### Crystals of space group R-3m: volume per atom, net spin moment per atom and formation energy

Here we compare volume per atom, net spin moment per atom and formation energy for 11 crystals of space group R-3m. The values come from calculations with PBE+U, run in VASP 6.6.1. The mean atomic mass is not a calculated result. It follows from the formula.

| crystal | mean atomic mass (u) | volume per atom (Å³) | net moment per atom (μB) | formation energy (eV/atom) |
|---|---|---|---|---|
| Na5VF8 | 22.7 | 15.0 | 0.00 | -3.060 |
| Li5MnCr4O10 | 22.9 | 9.3 | 0.80 | -2.336 |
| Li2V3SeO8 | 26.7 | 11.1 | 0.36 | -2.199 |
| Rb2MgNiF6 | 36.8 | 15.0 | 0.20 | -3.083 |
| FeCu5F8 | 37.5 | 14.1 | 0.00 | -1.562 |
| Ba2MnB2O6 | 40.7 | 13.3 | 0.00 | -2.963 |
| Ba2CaV2O8 | 41.9 | 15.6 | 0.00 | -2.988 |
| EuFe6Co6B6 | 47.7 | 10.3 | 0.37 | -0.230 |
| Eu2Mn15Ga2C3 | 59.2 | 12.8 | 0.28 | 0.016 |
| Eu4Fe3C6 | 65.2 | 14.4 | 1.97 | 0.634 |
| Gd3Al7Ag2 | 73.0 | 19.9 | 1.85 | -0.446 |

At the top of the range is Eu4Fe3C6, with the highest formation energy: 0.634 eV/atom. At the bottom is Rb2MgNiF6, with -3.083 eV/atom. In most cases, the mean atomic mass is higher when the formation energy is higher. This is a tendency, not a law.

Li2V3SeO8 goes against this. Its formation energy is higher than that of Ba2CaV2O8, -2.199 eV/atom against -2.988 eV/atom. Yet its mean atomic mass is lower: 26.7 u against 41.9 u. The same happens with Li5MnCr4O10 and Rb2MgNiF6. Here Li5MnCr4O10 has a higher formation energy (-2.336 eV/atom, compared with -3.083 eV/atom for Rb2MgNiF6). Its mean atomic mass, however, is lower. The values are 22.9 u for Li5MnCr4O10 and 36.8 u for Rb2MgNiF6. These results say nothing about whether the crystals can all be made. Some are known only on paper.